Below are 15 crystals that contain phosphorus with their formation energy and density. Every value comes from a PET-OMAD-S calculation in UPET.

| crystal | formation energy (eV/atom) | density (g/cm³) |
|---|---|---|
| MgSiP2 (I-42d) | −0.414 | 2.3 |
| Al2InBP4 (Pmm2) | −0.298 | 3.3 |
| B8PN7 (P3m1) | −0.952 | 3.4 |
| Al2GaInP4 (Pmm2) | −0.426 | 3.5 |
| Al4Sb2AsP (Pmm2) | −0.266 | 3.8 |
| Y3ZnTlP4 (P-43m) | −0.757 | 4.2 |
| AlGa2In5P8 (Pm) | −0.276 | 4.4 |
| Ga2InP3 (Cc) | −0.326 | 4.4 |
| GaB2SbP2 (P3m1) | 0.022 | 4.7 |
| B4As3P (Cm) | −0.104 | 4.7 |
| In4AsP3 (Amm2) | −0.198 | 5.0 |
| Ga4SbAs2P (Pmm2) | −0.268 | 5.2 |
| In3Sb2P (I-4m2) | −0.082 | 5.5 |
| B4Sb3P (Cm) | 0.258 | 5.7 |
| In6BAs2P5 (I4mm) | 0.100 | 5.8 |

The density ranges from 2.3 g/cm³ for MgSiP2 to 5.8 g/cm³ for In6BAs2P5. In general, the formation energy is higher where the density is higher, though not in every case. Y3ZnTlP4 and Al2InBP4 go against the tendency. With 4.2 g/cm³ against 3.3 g/cm³, the density of Y3ZnTlP4 is higher, while its formation energy, −0.757 eV/atom, is lower than that of Al2InBP4, −0.298 eV/atom. The 5 crystals that contain antimony have a mean density of 5.0 g/cm³, the others one of 4.1 g/cm³.